Calculated cohesive energies for crystals of three elements

Below are cohesive energies for 6 crystals of three elements. They come from calculations with PBEsol, carried out in VASP. Before these calculations, all structures were relaxed with r2SCAN+rVV10. The mean atomic mass is fixed by the formula and is not an output of the calculations.

```
crystal         cohesive energy (eV/atom)  mean atomic mass (u)
B3PN2 (Cmcm)                         6.40                 15.24
MgBeC4 (Cmmm)                        5.78                 13.56
Mg3BeC8 (Immm)                       5.63                 14.83
SrPbO2 (P4mm)                        4.81                 81.70
AlSiS (R-3m)                         4.61                 29.04
AlSiTe (R-3m)                        4.06                 60.89
```

Crystals with a higher mean atomic mass tend to have a lower cohesive energy, though not in every case. For B3PN2 and MgBeC4 the order is different: B3PN2 has the higher mean atomic mass (15.24 u versus 13.56 u), while its cohesive energy (6.40 eV/atom) is higher than that of MgBeC4 (5.78 eV/atom). The highest cohesive energy in the table belongs to B3PN2 (6.40 eV/atom), the lowest to AlSiTe (4.06 eV/atom).